**Survey of films with (001) faces that contain oxygen with respect to surface energy and mean nearest-neighbour distance**

The table below lists the surface energy and mean nearest-neighbour distance of 12 films with (001) faces that contain oxygen, calculated with MACE-MPA-0 in MACE 0.3.16.

| crystal | crystal structure | film | surface energy (J/m²) | mean nearest-neighbour distance (Å) |
|---|---|---|---|---|
| IrO2(001) | rutile | 7.9 Å | 2.2 | 1.919 |
| LiAlO2(001) | P4_12_12 | 9.4 Å | 1.5 | 1.781 |
| HfO2(001) | I4_1/amd | 7.8 Å | 1.2 | 2.072 |
| AlInO3(001) | C2/m | 5.9 Å | 1.1 | 1.843 |
| HfTiO4(001) | P2_1/c | 10.4 Å | 1.0 | 1.911 |
| ZrSiO4(001) | I4_1/a | 5.2 Å | 0.8 | 1.747 |
| MgNb2O5(001) | Cmcm | 14.7 Å | 0.6 | 1.939 |
| Ba2HfO4(001) | I4/mmm | 6.7 Å | 0.5 | 2.314 |
| Sr2CuO4(001) | I4/mmm | 12.4 Å | 0.5 | 2.115 |
| BaO2(001) | I4/mmm | 10.1 Å | 0.4 | 1.876 |
| Mg4Sb2O(001) | I4/mmm | 21.6 Å | 0.4 | 2.397 |
| CO2(001) | P4_12_12 | 12.7 Å | −0.4 | 1.345 |

No clear relation between the mean nearest-neighbour distance and the surface energy can be seen in this table. IrO2(001) and HfTiO4(001) differ little in mean nearest-neighbour distance, with 1.919 Å and 1.911 Å respectively, but considerably in surface energy, with 2.2 J/m² and 1.0 J/m².